## Calculated band gap, effective hole mass and effective electron mass of crystals that contain yttrium

The values in the table below are the band gap, effective hole mass and effective electron mass of 15 crystals that contain yttrium, calculated with r2SCAN using VASP. Before these calculations, the structures were relaxed with PBEsol. I included the mean atomic mass, though it comes from the formula alone and not from the calculations.

\begin{tabular}{lrrrr}
\hline
crystal & band gap (eV) & hole mass (mₑ) & mean atomic mass (u) & electron mass (mₑ) \\
\hline
LuYAl2O6 (R32) & 5.951 & 0.9 & 41.4 & 1.225 \\
YAlO3 (R-3c) & 5.737 & 1.0 & 32.8 & 1.017 \\
LuYAl2O6 (P-3m1) & 4.444 & 1.2 & 41.4 & 0.406 \\
LaYTa2O8 (P2) & 4.428 & 2.1 & 59.8 & 1.732 \\
YScO3 (P3m1) & 4.175 & 0.9 & 36.4 & 0.961 \\
YScO3 (P-3m1) & 4.076 & 1.3 & 36.4 & 1.033 \\
YScAl2O6 (P2\_1/c) & 3.975 & 1.2 & 28.4 & 0.543 \\
YAl2GaN4 (P-42m) & 2.340 & 1.5 & 33.6 & 0.248 \\
Ca2YInSe5 (Cmc2\_1) & 1.817 & 0.8 & 75.4 & 0.417 \\
YAl2InN4 (Pmm2) & 1.816 & 0.4 & 39.2 & 0.203 \\
Sr2YInSe5 (Cmc2\_1) & 1.792 & 0.6 & 86.0 & 0.252 \\
Y2Al4GaInN8 (C2/m) & 1.342 & 0.5 & 36.4 & 0.228 \\
YSc2InN4 (I-4m2) & 1.162 & 0.4 & 43.7 & 0.332 \\
YSc3InN5 (Cm) & 1.121 & 0.6 & 40.9 & 0.393 \\
Y6AlInN8 (P-42m) & 1.091 & 1.6 & 49.2 & 0.293 \\
\hline
\end{tabular}

- Of all the crystals in the table, LaYTa2O8 has the largest effective electron mass, at 1.732 mₑ, while YAl2InN4 has the smallest, at 0.203 mₑ.
- The effective electron mass follows the band gap fairly well, in the sense that crystals whose band gap is larger mostly have a larger effective electron mass too.
- An example that does not follow the pattern is YAl2GaN4, whose band gap of 2.340 eV exceeds the 1.121 eV of YSc3InN5, while the effective electron mass of YAl2GaN4 (0.248 mₑ) is smaller than that of YSc3InN5 (0.393 mₑ).
- YAl2InN4 is likewise out of line when set next to Y6AlInN8. It has the larger band gap of the two (1.816 eV, against 1.091 eV for Y6AlInN8), while its effective electron mass of 0.203 mₑ is smaller than the 0.293 mₑ found for Y6AlInN8.
- LuYAl2O6 (P-3m1) and LaYTa2O8 have nearly the same band gap, 4.444 eV and 4.428 eV, yet their effective electron masses differ clearly, at 0.406 mₑ and 1.732 mₑ.
- Among the crystals that contain oxygen, of which there are 7, the mean effective electron mass comes to 0.988 mₑ. The other crystals have a mean of 0.296 mₑ.